### Crystals of space group Cm that contain carbon: formation energies

For 9 crystals of space group Cm that contain carbon, the table gives the formation energies as obtained from PBEsol calculations carried out with GPAW. Unlike the other columns, the mean atomic mass needs no calculation. It is fixed by the formula alone.

| crystal | formation energy (eV/atom) | mean atomic mass (u) |
|---|---|---|
| TaW3CN3 | -0.166 | 98.3 |
| Hf2Ta2NbCN4 | -1.323 | 88.0 |
| Si7SnC4 | 0.356 | 30.3 |
| Hf2Ta3CN4 | -1.294 | 96.8 |
| VW3CN3 | -0.352 | 82.1 |
| NaLuC4 | 0.324 | 41.0 |
| NbW3CN3 | -0.177 | 87.3 |
| NbSi7C8 | -0.082 | 24.1 |
| Si7GeSnC3 | 0.285 | 35.3 |

- The highest formation energy in the table belongs to Si7SnC4 (0.356 eV/atom), the lowest to Hf2Ta2NbCN4 (-1.323 eV/atom).
- There is a general tendency in the table for the mean atomic mass to be lower when the formation energy is higher.
- The trend does not hold for TaW3CN3 and Hf2Ta2NbCN4. With -0.166 eV/atom, TaW3CN3 has the higher formation energy (against -1.323 eV/atom for Hf2Ta2NbCN4), but its mean atomic mass is higher: 98.3 u against 88.0 u.
- The series VW3CN3 -0.352 eV/atom, NbW3CN3 -0.177 eV/atom, TaW3CN3 -0.166 eV/atom replaces a single element by the next one down its group, and each step raises the formation energy.
- The mean formation energy is -0.928 eV/atom for the 3 crystals that contain tantalum and 0.059 eV/atom for all other crystals in the table.